**Comparing transverse speed of sound, longitudinal speed of sound and Poisson's ratio across crystals that contain silicon**

For 19 crystals that contain silicon, the transverse speed of sound, longitudinal speed of sound and Poisson's ratio were calculated with r2SCAN. The calculations were done in the unnamed plane-wave code. The table shows the results.

| crystal | structure | transverse speed of sound (km/s) | longitudinal speed of sound (km/s) | Poisson's ratio |
|---|---|---|---|---|
| NbSi2 | P6_422 | 5.18 | 8.260 | 0.18 |
| ZrSiO4 | F-43m | 3.10 | 7.976 | 0.41 |
| Si3Ge | P2/m | 4.59 | 7.553 | 0.21 |
| Si3Ge | P-4m2 | 4.59 | 7.551 | 0.21 |
| TiNb2SiC4 | P3m1 | 3.49 | 7.423 | 0.36 |
| NiSi2 | fluorite | 3.49 | 7.053 | 0.34 |
| Si5Sn | P3m1 | 4.21 | 7.031 | 0.22 |
| Si7Ge5 | P3m1 | 4.18 | 6.845 | 0.20 |
| RhSi | P2_13 | 3.36 | 6.631 | 0.33 |
| ZrHfSi4 | P-1 | 3.93 | 6.416 | 0.20 |
| Ni3PtSi4 | Pm | 3.39 | 6.207 | 0.29 |
| ZrHf3Si8 | Cm | 3.71 | 6.063 | 0.20 |
| SiPbC2 | P3m1 | 3.58 | 6.013 | 0.23 |
| SiGe3 | P-4m2 | 3.59 | 5.832 | 0.20 |
| SiGe4 | R-3m | 3.51 | 5.704 | 0.19 |
| CoPtSi | half-Heusler | 2.70 | 5.381 | 0.33 |
| SiSn | zinc blende | 3.06 | 5.164 | 0.23 |
| ZrHfSiGe | P4/mmm | 2.62 | 4.949 | 0.30 |
| ZnAg2SiSe4 | I-4 | 1.72 | 3.837 | 0.37 |

Of all crystals in the table, ZrSiO4 has the highest Poisson's ratio, at 0.41. NbSi2 has the lowest Poisson's ratio, at 0.18. When the Poisson's ratio is higher, the transverse speed of sound is usually lower. Comparing Si5Sn and SiGe4 shows an exception. The Poisson's ratio is higher for Si5Sn (0.22) than for SiGe4 (0.19). The transverse speed of sound, however, is higher for Si5Sn (4.21 km/s) than for SiGe4 (3.51 km/s). A mean Poisson's ratio of 0.22 is found for the 6 crystals that contain germanium. The remaining crystals give a mean of 0.28.